The table below lists the lattice parameter b, lattice parameter c and band gap of 6 crystals of space group Cm that contain nitrogen, which I calculated with PBE+D3 in SIESTA 5.4.2.

\begin{tabular}{lrrr}
\hline
crystal & b (Å) & c (Å) & band gap (eV) \\
\hline
B2PN & 2.7670 & 4.9885 & 0.00 \\
AlGa5N6 & 3.1946 & 7.5972 & 2.15 \\
AlGaInN3 & 3.2805 & 7.8208 & 1.32 \\
InAlN2 & 3.3306 & 5.8160 & 1.21 \\
AlGaIn2N4 & 3.3583 & 5.8654 & 0.81 \\
GaInN2 & 3.3910 & 5.9128 & 0.42 \\
\hline
\end{tabular}

Sorting the table by band gap puts most crystals in a similar order by lattice parameter c, so a larger band gap usually means a larger lattice parameter c. One exception is InAlN2: its band gap is larger than that of GaInN2 (1.21 eV against 0.42 eV), yet its lattice parameter c is smaller (5.8160 Å against 5.9128 Å). The band gap ranges from 0.00 eV for B2PN to 2.15 eV for AlGa5N6.